# Calculated values of minimum optical phonon frequency, band gap and maximum zone-centre phonon frequency without LO shift for crystals of space group P6_422

Using VASP, we computed the minimum optical phonon frequency, band gap and maximum zone-centre phonon frequency without LO shift of 10 crystals of space group P6_422 at the PBE level. The results are listed in the table. Unlike the other columns, the mean atomic mass does not result from the calculations and is obtained from the formula alone.

```json
[
  {"crystal": "ZnO", "min. optical phonon at Γ (cm⁻¹)": 48.8, "band gap (eV)": 0.3, "mean atomic mass (u)": 41, "max. phonon at Γ, no LO shift (cm⁻¹)": 536},
  {"crystal": "CrSi2", "min. optical phonon at Γ (cm⁻¹)": 203.3, "band gap (eV)": 0.4, "mean atomic mass (u)": 36, "max. phonon at Γ, no LO shift (cm⁻¹)": 467},
  {"crystal": "ZnTe", "min. optical phonon at Γ (cm⁻¹)": 48.8, "band gap (eV)": 0.3, "mean atomic mass (u)": 96, "max. phonon at Γ, no LO shift (cm⁻¹)": 184},
  {"crystal": "HgTe", "min. optical phonon at Γ (cm⁻¹)": -26.9, "band gap (eV)": 0.0, "mean atomic mass (u)": 164, "max. phonon at Γ, no LO shift (cm⁻¹)": 134},
  {"crystal": "ZnS", "min. optical phonon at Γ (cm⁻¹)": 55.9, "band gap (eV)": 1.4, "mean atomic mass (u)": 49, "max. phonon at Γ, no LO shift (cm⁻¹)": 316},
  {"crystal": "BSbO4", "min. optical phonon at Γ (cm⁻¹)": -144.2, "band gap (eV)": 2.0, "mean atomic mass (u)": 33, "max. phonon at Γ, no LO shift (cm⁻¹)": 1035},
  {"crystal": "WSi2", "min. optical phonon at Γ (cm⁻¹)": 150.3, "band gap (eV)": 0.0, "mean atomic mass (u)": 80, "max. phonon at Γ, no LO shift (cm⁻¹)": 408},
  {"crystal": "MgTe", "min. optical phonon at Γ (cm⁻¹)": 27.1, "band gap (eV)": 1.6, "mean atomic mass (u)": 76, "max. phonon at Γ, no LO shift (cm⁻¹)": 286},
  {"crystal": "SiO2", "min. optical phonon at Γ (cm⁻¹)": -57.3, "band gap (eV)": 5.5, "mean atomic mass (u)": 20, "max. phonon at Γ, no LO shift (cm⁻¹)": 1163},
  {"crystal": "ZnSe", "min. optical phonon at Γ (cm⁻¹)": 54.6, "band gap (eV)": 0.5, "mean atomic mass (u)": 72, "max. phonon at Γ, no LO shift (cm⁻¹)": 218}
]
```

In general, the mean atomic mass decreases as the band gap increases, so that a larger band gap mostly goes with a lower mean atomic mass. This trend is not without exceptions. MgTe has a larger band gap than ZnO (1.6 eV against 0.3 eV), yet its mean atomic mass is higher (76 u against 41 u). The same kind of exception also holds for ZnS and CrSi2, where the band gap of ZnS (1.4 eV) is larger than that of CrSi2 (0.4 eV), although the mean atomic mass of ZnS (49 u) is higher than the 36 u of CrSi2. Separating the 3 crystals that contain oxygen from the rest gives mean values of the band gap of 2.6 eV and 0.6 eV, respectively. As is customary, the table gives imaginary phonon frequencies with a negative sign, and each of them signals that the structure in this form is unstable.